## Table of change in volume per atom and distance to the site's neighbours for fluorine-doped crystals

Listed are 14 fluorine-doped crystals with their change in volume per atom and distance to the site's neighbours, all calculated with GFN1-xTB as implemented in tblite 0.8.0.

```
crystal  crystal structure                                                               defect  change in volume (%)  mean distance to neighbours (Å)
Ti3CN2               P-3m1                                            F-doped, cell of 24 atoms                 1.915                           2.2137
Ti2CN                 R-3m                                            F-doped, cell of 28 atoms                 1.607                           2.2345
Ti4C3N               Pm-3m                                            F-doped, cell of 32 atoms                 1.113                           2.2576
Si2C3                I-4m2                                            F-doped, cell of 50 atoms                 0.252                           2.1635
TiC              rock salt                                            F-doped, cell of 54 atoms                 0.472                           2.2398
Ti8N5                P-4m2                                            F-doped, cell of 26 atoms                 1.222                           2.1550
IrRu3O8                R-3                                            F-doped, cell of 24 atoms                 1.223                           2.1547
TiO2              P4_2/mnm   F-doped, −1.2% biaxial strain in the (001) plane, cell of 24 atoms                 0.725                           2.0987
Ti2C                  R-3m                                            F-doped, cell of 36 atoms                 0.414                           2.2054
Ga3InO6                 Cm                                            F-doped, cell of 30 atoms                 2.507                           2.1951
BN             zinc blende                                            F-doped, cell of 32 atoms                 4.369                           1.8183
TiN                 I4/mmm  F-doped, +0.75% biaxial strain in the (001) plane, cell of 32 atoms                 1.012                           2.2431
RuO2                rutile                                            F-doped, cell of 24 atoms                 1.094                           2.1123
Ti2O             CdI2 type                                            F-doped, cell of 27 atoms                 0.966                           2.2132
```

The distance to the site's neighbours of F-doped Ti4C3N, 2.2576 Å, is the largest distance to the site's neighbours listed, while that of F-doped BN, 1.8183 Å, is the smallest distance to the site's neighbours. Knowing the change in volume per atom of a crystal here says little about its distance to the site's neighbours. The 9 crystals that contain titanium have a mean distance to the site's neighbours of 2.2068 Å, the others one of 2.0888 Å.